**Density, minimum optical phonon frequency and formation energy across crystals of space group P3m1 that contain nitrogen**

Here we give the density, minimum optical phonon frequency and formation energy for 8 crystals of space group P3m1 that contain nitrogen. These are calculated values, obtained with SevenNet-0 in SevenNet.

| crystal | density (g/cm³) | min. optical phonon at Γ (cm⁻¹) | formation energy (eV/atom) |
|---|---|---|---|
| VW7N8 | 14.79 | 38.5 | −0.382 |
| HfTa2CN2 | 14.21 | 71.7 | −1.075 |
| HfCdN2 | 9.59 | 55.5 | −0.789 |
| ZrHfNbN3 | 9.57 | 90.9 | −1.495 |
| TiVMoN3 | 6.85 | 80.1 | −1.012 |
| In3SbAsN | 5.83 | 24.0 | 0.150 |
| GaSbN2 | 5.33 | 56.4 | 0.149 |
| YAl4GaN6 | 4.04 | 42.9 | −1.169 |

The highest density in the table, 14.79 g/cm³, is found for VW7N8. At the other end, YAl4GaN6 has the lowest density, 4.04 g/cm³. No clear relation between density and minimum optical phonon frequency shows up in this table. Among the crystals that contain hafnium, 3 in number, the mean density is 11.12 g/cm³, against 7.37 g/cm³ among the others.